## Calculated band gap and surface energy for a set of films with (11-20) faces

The following table reports calculated values of the band gap and surface energy for 7 films with (11-20) faces, obtained at the PBEsol level in Quantum ESPRESSO 7.5.

| crystal | crystal structure | film | band gap (eV) | surface energy (J/m²) |
|---|---|---|---|---|
| PtRu(11-20) | WC type | 8.2 Å | 0.000 | 2.74 |
| ZrWC2(11-20) | P-6m2 | 7.7 Å | 0.000 | 3.62 |
| ScZnInO4(11-20) | R3m | 6.8 Å | 1.865 | 1.10 |
| GaIn4As5(11-20) | R3m | 8.5 Å | 0.890 | 0.53 |
| CdPbSe2(11-20) | R-3m | 8.3 Å | 0.993 | 0.38 |
| YZnPO(11-20) | R-3m | 5.8 Å | 1.189 | 1.10 |
| ZrMoN2(11-20) | P-6m2 | 4.5 Å | 0.000 | 1.89 |

On the whole, the surface energy and the band gap move in opposite directions: where the surface energy is higher, the band gap is usually smaller. One pair that goes against it is ScZnInO4(11-20) and CdPbSe2(11-20). Although ScZnInO4(11-20) has the higher surface energy, 1.10 J/m² compared with 0.38 J/m², its band gap of 1.865 eV is larger than the 0.993 eV of CdPbSe2(11-20). CdPbSe2(11-20) has the lowest surface energy in the table, 0.38 J/m², whereas that of ZrWC2(11-20), 3.62 J/m², is the highest.